### Table of distance to the site's neighbours, substitution energy, change in volume per atom and density of states near the Fermi level for hydrogen-doped crystals

For 11 hydrogen-doped crystals, the table gives the distance to the site's neighbours, substitution energy, change in volume per atom and density of states near the Fermi level as calculated with PBEsol in VASP.

```
crystal    crystal structure                     defect  mean distance to neighbours (Å)  substitution energy (eV)  change in volume (%)  DOS within 0.4 eV of the Fermi level (states/eV per atom)
ZrN                rock salt  H-doped, cell of 32 atoms                           2.2968                     2.747                 −0.07                                                        0.3
TaNb2N3                 Cmcm  H-doped, cell of 24 atoms                           2.1889                     3.189                 −0.20                                                        0.3
Si4GeC3                P-43m  H-doped, cell of 32 atoms                           2.2305                    −1.271                 −0.41                                                        0.1
BaSrNb2O6              Fm-3m  H-doped, cell of 30 atoms                           2.0242                     5.346                 −0.08                                                        0.3
Zr3O                    R-3c  H-doped, cell of 32 atoms                           2.2795                     5.276                 −0.02                                                        0.7
Zr2HfCN2                P3m1  H-doped, cell of 24 atoms                           2.3363                     2.865                  0.04                                                        0.3
OsO2                P4_2/mnm  H-doped, cell of 24 atoms                           1.9337                     3.188                 −0.73                                                        0.6
Hf3CN2                  P2/m  H-doped, cell of 24 atoms                           2.3038                     2.797                 −0.16                                                        0.2
TiN                rock salt  H-doped, cell of 32 atoms                           2.1492                     2.383                 −0.18                                                        0.4
ZrHf4N5                 R-3m  H-doped, cell of 30 atoms                           2.2731                     3.153                 −0.06                                                        0.3
ZrHf2N2                  R3m  H-doped, cell of 35 atoms                           2.3107                     3.277                  0.00                                                        0.5
```

- The distance to the site's neighbours ranges from 1.9337 Å for H-doped OsO2 to 2.3363 Å for H-doped Zr2HfCN2.
- On the whole, the distance to the site's neighbours rises with the change in volume per atom, though not in every case.
- A counterexample is H-doped BaSrNb2O6, whose change in volume per atom of −0.08 % is larger than the −0.41 % of H-doped Si4GeC3, while its distance to the site's neighbours, 2.0242 Å, is smaller than the 2.2305 Å found for H-doped Si4GeC3.
- Among the crystals, 3 contain oxygen. Their mean distance to the site's neighbours is 2.0791 Å, that of the others 2.2612 Å.

Energies are for neutral defects whose atoms are exchanged with the pure elements.